For 15 crystals of two elements, the volume per atom and density were calculated with PBE using the unnamed code. The results are given in the table below. Unlike the other columns, the mean atomic mass was derived from the chemical formula rather than from the calculations.

```json
[
  {"crystal": "LiOs2", "structure": "P6/mmm", "mean atomic mass (u)": 129, "volume per atom (Å³)": 14.4, "density (g/cm³)": 14.9},
  {"crystal": "Zn5O3", "structure": "P3m1", "mean atomic mass (u)": 47, "volume per atom (Å³)": 13.6, "density (g/cm³)": 5.7},
  {"crystal": "YHg", "structure": "CsCl type", "mean atomic mass (u)": 145, "volume per atom (Å³)": 25.9, "density (g/cm³)": 9.3},
  {"crystal": "SiTe3", "structure": "Cu3Au type", "mean atomic mass (u)": 103, "volume per atom (Å³)": 26.1, "density (g/cm³)": 6.5},
  {"crystal": "GaB2", "structure": "I4/mmm", "mean atomic mass (u)": 30, "volume per atom (Å³)": 11.4, "density (g/cm³)": 4.4},
  {"crystal": "ZrS2", "structure": "P4/mmm", "mean atomic mass (u)": 52, "volume per atom (Å³)": 26.8, "density (g/cm³)": 3.2},
  {"crystal": "GaSe3", "structure": "Fm-3m", "mean atomic mass (u)": 77, "volume per atom (Å³)": 20.4, "density (g/cm³)": 6.2},
  {"crystal": "Ti3Al2", "structure": "P4/m", "mean atomic mass (u)": 40, "volume per atom (Å³)": 16.4, "density (g/cm³)": 4.0},
  {"crystal": "Ba3C", "structure": "Cu3Au type", "mean atomic mass (u)": 106, "volume per atom (Å³)": 32.6, "density (g/cm³)": 5.4},
  {"crystal": "PdGe4", "structure": "Im-3m", "mean atomic mass (u)": 79, "volume per atom (Å³)": 21.2, "density (g/cm³)": 6.2},
  {"crystal": "CaTa2", "structure": "cubic Laves", "mean atomic mass (u)": 134, "volume per atom (Å³)": 23.0, "density (g/cm³)": 9.7},
  {"crystal": "Ge7Sn", "structure": "P6_3mc", "mean atomic mass (u)": 78, "volume per atom (Å³)": 25.4, "density (g/cm³)": 5.1},
  {"crystal": "SnTe", "structure": "NiAs type", "mean atomic mass (u)": 123, "volume per atom (Å³)": 33.6, "density (g/cm³)": 6.1},
  {"crystal": "Ca3W", "structure": "Cu3Au type", "mean atomic mass (u)": 76, "volume per atom (Å³)": 28.3, "density (g/cm³)": 4.5},
  {"crystal": "Al3Pt2", "structure": "P-3m1", "mean atomic mass (u)": 94, "volume per atom (Å³)": 16.3, "density (g/cm³)": 9.6}
]
```

The highest density in the set belonged to LiOs2, at 14.9 g/cm³, while ZrS2 had the lowest density, at 3.2 g/cm³. A tendency was seen for the mean atomic mass to be higher in crystals with a higher density.

The trend was broken by GaSe3 and Ba3C: although the density was higher for GaSe3 (6.2 g/cm³) than for Ba3C (5.4 g/cm³), the mean atomic mass of GaSe3 was lower, at 77 u against 106 u. Despite having heavier atoms, Ba3C is less dense than GaSe3. Its atoms occupy 32.6 Å³ each, compared with 20.4 Å³ for GaSe3, and this accounts for the difference.